### Point defects in crystals that contain aluminium: calculated defect formation energy and maximum shift of a host atom

We calculated the defect formation energy and maximum shift of a host atom of 13 point defects in crystals that contain aluminium with LDA in Quantum ESPRESSO, and the table collects the results.

```
crystal	crystal structure	defect	defect formation energy (eV)	max. shift of a host atom (Å)
AlIn2Sb3	P3m1	Sb vacancy (next to 4 In), cell of 23 atoms	2.1	1.15
Zr2AlC	P6_3/mmc	Al interstitial, cell of 33 atoms	-1.0	0.91
Al2Cu3Ru3	R-3m	Cu vacancy (next to 2 Cu and 6 Ru), cell of 31 atoms	1.3	0.22
GaAl3N4	P3m1	Al vacancy (site 2 of 3), cell of 31 atoms	10.0	0.22
ScAlN2	P-6m2	N vacancy (next to 2 Al and 3 Sc), cell of 47 atoms	4.1	0.17
Al2Ga2PN3	Pmm2	N vacancy (site 2 of 3), cell of 31 atoms	4.1	0.16
BaAl4	I4/mmm	Al vacancy (4-fold site), +1.5% biaxial strain in the (001) plane, cell of 24 atoms	1.3	0.14
Al2GaInN4	P-42m	Ga-on-In antisite, cell of 32 atoms	-1.4	0.14
Al4Ni2AgRu	P4/mmm	Ag vacancy, cell of 31 atoms	-0.1	0.13
ScAlInN3	P3m1	In-on-Al antisite, cell of 24 atoms	3.3	0.10
TiAlRu2	Heusler	Ti-on-Ru antisite, cell of 32 atoms	0.6	0.08
Sc2AlN3	P-3m1	Al-on-Sc antisite, cell of 24 atoms	1.9	0.08
ScAl3	Cu3Au type	Sc vacancy, cell of 31 atoms	2.6	0.06
```

Sorting the crystals by maximum shift of a host atom gives no clear pattern in their defect formation energy. Of all entries, the Al vacancy in GaAl3N4 has the highest defect formation energy (10.0 eV) and the Ga-on-In antisite in Al2GaInN4 has the lowest (-1.4 eV). The 6 crystals that contain nitrogen have a mean defect formation energy of 3.7 eV, the others one of 1.0 eV.